Band gaps of crystals that contain germanium

We calculated band gaps for 9 crystals that contain germanium with HSE06, using VASP, and put the results in the table below. The atomic positions and cells were relaxed with PBEsol first. Just to be clear, the mean atomic mass comes from the formula, not from the calculations.

```json
[
  {"crystal": "CaGeBH (P3m1)", "band gap (eV)": 1.21, "mean atomic mass (u)": 31.1},
  {"crystal": "GeO2 (P3_121)", "band gap (eV)": 5.35, "mean atomic mass (u)": 34.9},
  {"crystal": "Si5Ge (Imm2)", "band gap (eV)": 1.15, "mean atomic mass (u)": 35.5},
  {"crystal": "Ca6Ge2SO (C2/m)", "band gap (eV)": 1.15, "mean atomic mass (u)": 43.4},
  {"crystal": "GeS (R3m)", "band gap (eV)": 0.43, "mean atomic mass (u)": 52.3},
  {"crystal": "CoGe (P2_13)", "band gap (eV)": 0.00, "mean atomic mass (u)": 65.8},
  {"crystal": "Ge2SnTe3 (P-3m1)", "band gap (eV)": 0.28, "mean atomic mass (u)": 107.8},
  {"crystal": "HgGeSe (P2_1/m)", "band gap (eV)": 0.00, "mean atomic mass (u)": 117.4},
  {"crystal": "Ge2BiSbTe5 (Cm)", "band gap (eV)": 0.16, "mean atomic mass (u)": 123.8}
]
```

If you only looked at mean atomic mass, you'd call GeO2 (34.9 u) and Si5Ge (35.5 u) alike. Their band gap of 5.35 eV and 1.15 eV says otherwise. Mean atomic mass and band gap mostly pull in opposite directions in this table. One exception is Ge2BiSbTe5 against CoGe: Ge2BiSbTe5 has the higher mean atomic mass (123.8 u versus 65.8 u), but its band gap is larger, 0.16 eV versus 0.00 eV.